## Computed maximum gap near the Fermi level, maximum shift of a host atom and outward shift of the neighbours for antimony vacancies in crystals that contain antimony

Below are 13 antimony vacancies in crystals that contain antimony. The columns give their maximum gap near the Fermi level, maximum shift of a host atom and outward shift of the neighbours. These values come from PBEsol calculations in VASP.

| crystal | crystal structure | defect | max. gap near the Fermi level (eV) | max. shift of a host atom (Å) | mean outward shift of neighbours (Å) |
|---|---|---|---|---|---|
| Ga2InSbP2 | I-4m2 | Sb vacancy, cell of 29 atoms | 0.2 | 0.59 | -0.49 |
| AlGa2Sb3 | I-4m2 | Sb vacancy (next to 4 Ga), −1% biaxial strain in the (001) plane, cell of 29 atoms | 0.3 | 0.43 | -0.42 |
| Ag3SbS3 | R3c | Sb vacancy, cell of 27 atoms | 0.7 | 0.63 | -0.22 |
| NaTlSb2Te4 | P-1 | Sb vacancy, cell of 31 atoms | 0.6 | 0.35 | -0.10 |
| B2SbAs | R3m | Sb vacancy, cell of 27 atoms | 0.8 | 0.20 | -0.09 |
| BiSbTeSe2 | – | Sb vacancy, sheet, cell of 19 atoms | 0.6 | 0.30 | -0.05 |
| BiSb3Te2Se4 | – | Sb vacancy (site 3 of 3), sheet, cell of 19 atoms | 0.6 | 0.25 | -0.05 |
| BiSb3Te5Se | – | Sb vacancy (site 2 of 3), sheet, cell of 19 atoms | 0.5 | 1.46 | -0.03 |
| LiSbSe2 | R-3m | Sb vacancy, cell of 27 atoms | 1.0 | 0.15 | 0.10 |
| NaSbO3 | R-3 | Sb vacancy, cell of 39 atoms | 1.9 | 0.40 | 0.27 |
| AgSbS2 | C2/c | Sb vacancy, cell of 31 atoms | 0.8 | 0.98 | 0.47 |
| BSbO4 | I-4 | Sb vacancy, cell of 23 atoms | 1.1 | 0.73 | 0.49 |
| Sb2Te2S | – | Sb vacancy (3-fold site), sheet, cell of 34 atoms | 0.9 | 0.61 | 0.58 |

Crystals with a larger maximum gap near the Fermi level mostly have a larger outward shift of the neighbours as well. This is a tendency, not a strict rule. The Sb vacancy in Ag3SbS3 and the Sb vacancy in BiSb3Te5Se go against this tendency. The Sb vacancy in Ag3SbS3 has the larger maximum gap near the Fermi level, 0.7 eV against 0.5 eV. Yet its outward shift of the neighbours is smaller, -0.22 Å against -0.03 Å.